### Computed electron affinity, band gap and ionisation energy for a set of sheets that contain zirconium

Listed below are electron affinity, band gap and ionisation energy for 6 sheets that contain zirconium. None of the values is measured, since all come from PBE0@PBE calculations in GPAW. The atomic positions and cell shapes had been optimised with PBE in advance.

```
crystal	electron affinity (eV)	band gap (eV)	ionisation energy (eV)
Zr2HfS6	4.44	2.893	7.3
Zr2Se3S	4.41	2.118	6.5
ZrHfPtS6	4.34	2.850	7.2
Zr2PtSe3S3	4.21	2.221	6.4
ZrPtSe4	4.12	2.145	6.3
ZrHfPt2Se8	4.10	2.174	6.3
```

Averaged over the 3 crystals that contain hafnium, the ionisation energy is 6.9 eV. For the rest of the table the mean is 6.4 eV. The data show a tendency for the electron affinity and the ionisation energy to move together. A crystal with a larger electron affinity mostly has a higher ionisation energy. Zr2Se3S runs against this tendency when compared with ZrHfPtS6. Its electron affinity is larger, with 4.41 eV as opposed to 4.34 eV. Its ionisation energy, however, is lower, with 6.5 eV as opposed to 7.2 eV.